The following table contains the density and volume per atom of 17 crystals that contain carbon. All values are calculated, using Tersoff in LAMMPS.

| crystal | structure | density (g/cm³) | volume per atom (Å³) |
|---|---|---|---|
| SiC7 | P-43m | 3.457 | 6.73 |
| SiC | P4_2/mnm | 3.170 | 10.50 |
| Si11C | Pm | 2.473 | 17.96 |
| Si3C2 | Cm | 3.006 | 11.96 |
| Si4C | R3m | 2.627 | 15.72 |
| SiC | R-3m | 3.123 | 10.66 |
| Si9C | I-4 | 2.526 | 17.41 |
| Si6C | R3m | 2.537 | 16.88 |
| Si5C3 | P3m1 | 3.019 | 12.13 |
| Si2C3 | I-4m2 | 3.241 | 9.45 |
| SiC3 | Imm2 | 3.163 | 8.42 |
| Si2C | Imm2 | 2.994 | 12.60 |
| Si5C3 | P-43m | 2.939 | 12.46 |
| SiC | Amm2 | 3.077 | 10.82 |
| Si7C | P3m1 | 2.480 | 17.46 |
| SiC | I-4m2 | 3.116 | 10.68 |
| Si5C | P2/m | 2.615 | 16.14 |

SiC7 shows the highest density, 3.457 g/cm³, whereas Si11C shows the lowest, 2.473 g/cm³. In most cases, a crystal with a larger volume per atom has a lower density. SiC (P4_2/mnm) and SiC3 run against this tendency. SiC (P4_2/mnm) has the larger volume per atom of the two (10.50 Å³ against 8.42 Å³), yet its density is higher (3.170 g/cm³ against 3.163 g/cm³). For reference, density is obtained as the mean atomic mass over the volume per atom, and multiplying by 1.6605 converts u/Å³ to g/cm³.